### Crystals with the zinc-blende structure: longitudinal speed of sound, Young's modulus and volume per atom

The table below lists 17 crystals with the zinc-blende structure with their longitudinal speed of sound, Young's modulus and volume per atom, all calculated with MACE-MPA-0 in MACE.

| crystal | longitudinal speed of sound (km/s) | Young's modulus (GPa) | volume per atom (Å³) |
|---|---|---|---|
| GaN | 6.902 | 242 | 11.680 |
| HfN | 4.909 | 186 | 14.284 |
| ScN | 7.680 | 111 | 14.727 |
| SnC | 5.420 | 129 | 16.069 |
| InN | 5.138 | 123 | 16.212 |
| CuCl | 3.455 | 26 | 20.032 |
| SiGe | 5.862 | 108 | 21.703 |
| CuBr | 3.294 | 32 | 23.722 |
| CdS | 3.926 | 39 | 26.303 |
| InP | 4.856 | 75 | 26.720 |
| HgS | 3.105 | 41 | 27.137 |
| SiSn | 4.840 | 70 | 27.290 |
| InAs | 3.881 | 54 | 29.724 |
| AlSb | 4.591 | 65 | 29.913 |
| InSb | 3.396 | 44 | 36.123 |
| CdTe | 3.000 | 32 | 36.819 |
| InBi | 2.697 | 33 | 39.201 |

Crystals with a larger volume per atom mostly have a lower longitudinal speed of sound, although this is a tendency rather than a strict rule. Compare AlSb with CuBr. Although the volume per atom of AlSb (29.913 Å³) is larger than that of CuBr (23.722 Å³), the longitudinal speed of sound of AlSb (4.591 km/s) is higher than that of CuBr (3.294 km/s).

For InN 16.212 Å³, InP 26.720 Å³, InAs 29.724 Å³, InSb 36.123 Å³, InBi 39.201 Å³, which differ only in one element from the same group, the volume per atom increases from each crystal to the next. The mean volume per atom is 14.226 Å³ among the 4 crystals that contain nitrogen and 27.750 Å³ among the rest. For the volume per atom, the two extremes are InBi, at 39.201 Å³, and GaN, at 11.680 Å³.